## A table of Poisson's ratio, elastic constant C11 and transverse speed of sound for crystals of two elements

For 10 crystals of two elements, the Poisson's ratio, elastic constant C11 and transverse speed of sound were calculated with PBE in SIESTA, and the results are collected below.

```
crystal              Poisson's ratio  C11 (GPa)  transverse speed of sound (km/s)
RbAu (CsCl type)              0.2074      16.76                               1.1
LuH2 (fluorite)               0.2250     149.33                               2.6
YAs (rock salt)               0.2261     185.50                               3.1
SnTe (rock salt)              0.2318     125.91                               2.2
GaN (R-3m)                    0.2353     279.11                               4.0
BaCa3 (Fm-3m)                 0.2762      21.68                               1.9
TiN (NiAs type)               0.2769     542.71                               5.2
YPt2 (cubic Laves)            0.2986     248.74                               2.4
LaPt2 (cubic Laves)           0.3091     221.17                               2.2
IrSi (P2_13)                  0.3420     353.64                               2.5
```

The Poisson's ratio ranges from 0.2074 for RbAu up to 0.3420 for IrSi. Crystals with a higher elastic constant C11 tend to have a higher Poisson's ratio as well.

One exception is YAs, which has a higher elastic constant C11 than BaCa3 (185.50 GPa against 21.68 GPa) but a lower Poisson's ratio (0.2261 against 0.2762). Another counterexample follows from comparing GaN with LaPt2. Although the elastic constant C11 of GaN is higher (279.11 GPa against 221.17 GPa), the Poisson's ratio of GaN is lower, with 0.2353 compared with 0.3091 for LaPt2.